**Results for crystals of space group Pa-3: elastic constant C11, mean nearest-neighbour distance and elastic constant C44**

We calculated the elastic constant C11, mean nearest-neighbour distance and elastic constant C44 of 20 crystals of space group Pa-3 with PBEsol, using VASP 6.6.1, and the results are given below.

```
crystal  C11 (GPa)  mean nearest-neighbour distance (Å)  C44 (GPa)
RuO2         505.5                                1.973        176
TiO2         430.3                                1.980         95
IrO2         497.4                                1.996        172
HfO2         423.2                                2.093         99
CuS2         138.6                                2.154         46
PbO2         215.3                                2.196         68
PdP2         345.6                                2.250         72
AlP          148.6                                2.330         51
FeSe2        344.4                                2.358         94
NiAs2        272.0                                2.369         44
CuSe2        115.4                                2.418         34
GaAs         123.7                                2.426         46
ZnSe2         95.6                                2.460         39
RuSe2        347.0                                2.461         84
PdSe2        124.4                                2.492         28
HgSe2         48.8                                2.525         14
PtSe2        182.1                                2.532         38
NiTe2        155.0                                2.599         38
PdTe2        131.4                                2.716         28
CdTe2         60.9                                2.838         18
```

- Of all entries, the mean nearest-neighbour distance was largest for CdTe2 (2.838 Å) and smallest for RuO2 (1.973 Å).
- As a tendency, crystals with a larger mean nearest-neighbour distance showed a lower elastic constant C44.
- RuSe2 and CuS2 went against this. RuSe2 had the larger mean nearest-neighbour distance, 2.461 Å against 2.154 Å, but its elastic constant C44, 84 GPa, was higher than the 46 GPa of CuS2.
- A further exception appeared when FeSe2 was compared with PbO2. Despite the larger mean nearest-neighbour distance of FeSe2 (2.358 Å, against 2.196 Å for PbO2), the elastic constant C44 of FeSe2 came out higher: 94 GPa for FeSe2 and 68 GPa for PbO2.
- Although TiO2 and IrO2 were nearly equal in mean nearest-neighbour distance (1.980 Å, 1.996 Å), the elastic constant C44 was 95 GPa for TiO2 and 172 GPa for IrO2.